**Density, volume per atom and formation energy in crystals of space group P4/mmm**

None of the numbers in this table were measured. They are the density, volume per atom and formation energy of 16 crystals of space group P4/mmm, computed with PBE in CP2K 2026.2. The mean atomic mass in the table is not a result of the calculations. It follows directly from the chemical formula.

```
crystal     density (g/cm³)  mean atomic mass (u)  volume per atom (Å³)  formation energy (eV/atom)
MgScHC                  2.9                 20.57                11.701                       -0.23
Rb2Sn2H5Br              3.7                 49.33                22.404                       -0.13
Sr2AsH                  3.8                 62.79                27.086                       -0.86
Ca2ZrTiO6               4.0                 31.52                13.114                       -3.09
W3MoS12                 4.2                 64.51                25.509                       -0.08
Sc2PBr                  4.4                 50.20                18.903                       -0.93
ZrSiO4                  5.1                 30.55                 9.851                       -2.25
LaScAl2O6               5.3                 33.38                10.386                       -3.03
MgCdO2                  5.7                 42.18                12.202                       -1.63
NbAl6W                  5.8                 54.83                15.611                       -0.27
Sr2HfNbO6               6.5                 54.26                13.824                       -3.10
CdHg3Te2S2              8.3                129.19                25.927                       -0.04
Cd7Pb                   8.4                124.26                24.519                        0.03
BaTaNO2                 8.6                 72.86                14.034                       -2.39
BaPd2Bi2                8.7                153.63                29.193                       -0.42
NbIr                   14.7                142.56                16.096                       -0.50
```

The largest volume per atom belongs to BaPd2Bi2 (29.193 Å³), while ZrSiO4 has the smallest (9.851 Å³). As a rule of thumb, the volume per atom follows the mean atomic mass here. A crystal whose mean atomic mass is higher mostly has a volume per atom that is larger. One exception is NbIr. Its mean atomic mass of 142.56 u is higher than the 62.79 u of Sr2AsH, but its volume per atom, at 16.096 Å³, is smaller than that of Sr2AsH, at 27.086 Å³. BaTaNO2 and Rb2Sn2H5Br also go against the trend. Although BaTaNO2 has the higher mean atomic mass of the two (72.86 u versus 49.33 u), the volume per atom of BaTaNO2 is smaller: 14.034 Å³, compared with 22.404 Å³ for Rb2Sn2H5Br. As a rule, PBE overestimates volumes slightly, which makes the calculated densities slightly too low.